## Calculated formation energy, Poisson's ratio and Debye temperature for crystals that contain ruthenium

Calculations with PBEsol in the unnamed code give the formation energy, Poisson's ratio and Debye temperature of the 11 crystals that contain ruthenium shown in the table.

```
crystal	structure	formation energy (eV/atom)	Poisson's ratio	elastic Debye temperature (K)
AlCuRu2	I-4m2	-0.08	0.360	391.8
Ru4Si3C	R3	-0.27	0.300	507.9
TaAl2Ru	I4/mmm	-0.18	0.368	325.2
In2Ru	Fddd	0.03	0.322	293.1
Al6Ni3PtRu2	P4/mmm	-0.72	0.299	473.5
TiNbRuMo	F-43m	-0.35	0.313	438.5
Al2Ru	Fddd	-0.69	0.246	578.2
Ti2Ru3W	P4/mmm	-0.42	0.312	435.9
TaRuGe	P-6m2	-0.39	0.326	363.8
Ta5RuW4	P4/mmm	-0.17	0.337	309.4
RuO2	Pa-3	-1.07	0.280	714.1
```

At one end of the formation energy range stands In2Ru with 0.03 eV/atom. At the other end stands RuO2 with -1.07 eV/atom. The Debye temperature and the formation energy tend to run in opposite directions: where the Debye temperature is higher, the formation energy is usually lower. An exception: Ru4Si3C has a higher Debye temperature than Ti2Ru3W (507.9 K and 435.9 K), but the formation energy of Ru4Si3C, -0.27 eV/atom, is higher than that of Ti2Ru3W, -0.42 eV/atom.